Data on refractive index, static permittivity and transverse speed of sound for crystals that contain zirconium

For each of 10 crystals that contain zirconium, the table gives refractive index, static permittivity and transverse speed of sound. The values come from calculations with PBEsol, carried out in VASP.

```
crystal     structure  long-wavelength refractive index  static relative permittivity  transverse speed of sound (km/s)
ZrTiCd2O6          R3                               2.4                          29.5                               2.6
ZrWMoO8            Cm                               2.0                          16.8                               2.1
ZrHfO4           Cmmm                               2.2                          30.3                               3.7
ZrGe2SnO8        Cmmm                               2.2                          18.0                               4.2
ZrSnS4            I-4                               2.5                          10.4                               1.3
Zr3Sn3N8         R-3m                               2.9                          25.0                               3.4
ZrHfTiGeO8        I-4                               2.3                          24.0                               2.7
ZrSiO4          F-43m                               1.5                           4.2                               3.1
ZrSiO4         I4_1/a                               2.1                          15.7                               4.6
ZrTiCo2P2       P-4m2                               4.3                          28.0                               4.0
```

Of all entries, ZrSiO4 (I4_1/a) has the highest transverse speed of sound, 4.6 km/s, and ZrSnS4 the lowest transverse speed of sound, 1.3 km/s. No clear relation between static permittivity and transverse speed of sound is seen in this table.